Calculated bulk modulus and maximum zone-centre phonon frequency without LO shift for crystals that contain indium

I calculated the bulk modulus and maximum zone-centre phonon frequency without LO shift for 10 crystals that contain indium with PBEsol, using the unnamed plane-wave code, and put the results in the table below.

```
crystal             bulk modulus (GPa)  max. phonon at Γ, no LO shift (cm⁻¹)
LaIn (CsCl type)                 54.09                                103.75
Sc3AlInN5 (Cm)                  207.30                                638.81
In5BP6 (Cm)                      75.14                                581.15
In4SbAs2P (P3m1)                 53.33                                303.42
Sc4InN5 (Immm)                  205.55                                621.75
InNi4Ge3 (Im-3m)                146.17                                242.52
In2AgBiSe2 (I-4m2)               45.79                                185.95
Ga3In2Sb5 (I-4m2)                47.34                                213.53
YSc2InN4 (P2/m)                 190.22                                611.16
GaIn3Se4 (Cmmm)                  53.01                                146.48
```

Sc3AlInN5 has the highest bulk modulus in the table (207.30 GPa), and In2AgBiSe2 has the lowest bulk modulus (45.79 GPa). There is a general tendency for the bulk modulus to be higher where the maximum zone-centre phonon frequency without LO shift is higher, with some exceptions. One exception is Ga3In2Sb5 compared with LaIn: the maximum zone-centre phonon frequency without LO shift of Ga3In2Sb5 is higher (213.53 cm⁻¹ against 103.75 cm⁻¹), but its bulk modulus is lower, at 47.34 GPa against 54.09 GPa. The mean bulk modulus is 201.02 GPa among the 3 crystals that contain scandium and 67.84 GPa among the remaining ones.